Calculated values of change in volume per atom and distance to the site's neighbours for point defects in crystals that contain zinc

The following table reports calculated change in volume per atom and distance to the site's neighbours for 9 point defects in crystals that contain zinc, obtained with PBEsol in VASP.

| crystal | crystal structure | defect | change in volume (%) | mean distance to neighbours (Å) |
|---|---|---|---|---|
| ZnCu2O4 | I4_1/amd | Ga-doped, cell of 28 atoms | -0.214 | 1.8724 |
| Zn2SiGeN4 | Pc | 12.5% Al | 0.813 | 1.9287 |
| MgZnO2 | P-6m2 | 12.5% N | 0.345 | 2.0450 |
| Zn3N2 | Ia-3 | In-doped, cell of 40 atoms | 2.302 | 2.1883 |
| Mg3Zn5O8 | P3m1 | Ag-doped, cell of 48 atoms | 1.108 | 2.2131 |
| Zn2TeSe | P2 | S-doped, cell of 24 atoms | -2.888 | 2.3942 |
| HgZnTe2 | P6_3mc | 25% P | -10.044 | 2.4349 |
| Zn2SeS | P3m1 | 25% Sb | 2.116 | 2.6141 |
| ZnSnSb2 | I-42d | Ga-doped, cell of 32 atoms | -1.702 | 2.6609 |

Values of the change in volume per atom span the interval between -10.044 %, found for HgZnTe2 with 25% P, and 2.302 %, found for In-doped Zn3N2. Within this set, the change in volume per atom and the distance to the site's neighbours show no clear relation to each other.